### The transverse speed of sound, maximum zone-centre phonon frequency without LO shift, density of states near the Fermi level and Poisson's ratio of crystals that contain cobalt

We report the calculated transverse speed of sound, maximum zone-centre phonon frequency without LO shift, density of states near the Fermi level and Poisson's ratio of 16 crystals that contain cobalt. All values come from PBEsol runs in VASP.

```
crystal      structure  transverse speed of sound (km/s)  max. phonon at Γ, no LO shift (cm⁻¹)  DOS within 0.2 eV of the Fermi level (states/eV per atom)  Poisson's ratio
CoRh              Cmcm                               3.1                                310.11                                                      1.470            0.307
MnCo3       Cu3Au type                               4.2                                286.09                                                      1.391            0.157
CoNi2Pt3        P4/mmm                               2.6                                252.48                                                      1.352            0.306
CoRh           WC type                               3.4                                279.98                                                      1.218            0.279
Co2NiRh           Pmm2                               3.3                                288.80                                                      1.012            0.298
FeCo2Pt           Pmmm                               2.8                                253.14                                                      0.997            0.311
TiCo6Mo          P-6m2                               3.8                                316.69                                                      0.946            0.279
MnCoNiPd          Pmm2                               3.0                                258.28                                                      0.862            0.307
Co3Mo       Cu3Au type                               3.9                                251.57                                                      0.856            0.269
TaAlCoCu          P4mm                               2.8                                324.78                                                      0.624            0.303
CoAs         NiAs type                               3.2                                331.63                                                      0.616            0.304
TaAlCoRu          P4mm                               2.9                                374.38                                                      0.571            0.315
NbCo2Pt         P4/mmm                               3.4                                245.71                                                      0.542            0.266
Fe2CoGe          F-43m                               3.1                                265.22                                                      0.479            0.329
Co3NiSi3Ge          R3                               3.8                                420.80                                                      0.391            0.294
AlCo2Ge2         P-3m1                               3.2                                360.31                                                      0.366            0.298
```

Crystals with a higher transverse speed of sound tend to have a lower Poisson's ratio. Fe2CoGe departs from this trend: its transverse speed of sound of 3.1 km/s exceeds the 2.6 km/s of CoNi2Pt3, yet its Poisson's ratio of 0.329 is higher than the 0.306 of CoNi2Pt3. Among these crystals, the Poisson's ratio of Fe2CoGe is highest, at 0.329. That of MnCo3 is lowest, at 0.157.